Ionisation energy, surface energy and minimum direct gap for films that contain titanium

For 12 films that contain titanium, VASP calculations at the PBEsol level give the ionisation energy, surface energy and minimum direct gap shown below.

| crystal | crystal structure | film | ionisation energy (eV) | surface energy (J/m²) | minimum direct gap (eV) |
|---|---|---|---|---|---|
| ZrTiO4(001) | C2/m | 21.7 Å | 6.28 | 1.30 | 2.8 |
| ZrTiPb2O6(010) | Amm2 | 8.0 Å | 5.46 | 0.76 | 2.8 |
| Sr2TiSnO6(100) | I4/m | 11.2 Å | 6.32 | 1.13 | 2.7 |
| Li2TiF6(001) | P4_2/mnm | 17.8 Å | 8.32 | 0.24 | 4.6 |
| TiSnO4(100) | Pmn2_1 | 9.2 Å | 6.39 | 1.51 | 1.5 |
| TiO2(100) | P4_2/mnm | 11.5 Å | 7.63 | 0.85 | 2.1 |
| MgTiIn2N4(11-20) | P-6m2 | 8.8 Å | 4.44 | 1.35 | 0.4 |
| MgTi2O5(001) | Cmcm | 10.0 Å | 6.13 | 1.29 | 2.6 |
| BaSrTiSnO6(100) | I-4 | 5.7 Å | 5.10 | 0.93 | 3.1 |
| TiGeO4(001) | P2_1/c | 7.4 Å | 6.65 | 1.27 | 1.9 |
| KLaTiO4(100) | P4/nmm | 9.5 Å | 4.51 | 0.86 | 2.6 |
| TiNiGe(110) | half-Heusler | 11.9 Å | 4.21 | 2.43 | 0.2 |

Crystals with a larger minimum direct gap mostly have a lower surface energy. Against this tendency, the minimum direct gap of ZrTiO4(001) exceeds that of TiO2(100) (2.8 eV against 2.1 eV), while its surface energy is higher: 1.30 J/m² against 0.85 J/m². Minimum direct gap ranges from 0.2 eV for TiNiGe(110) to 4.6 eV for Li2TiF6(001).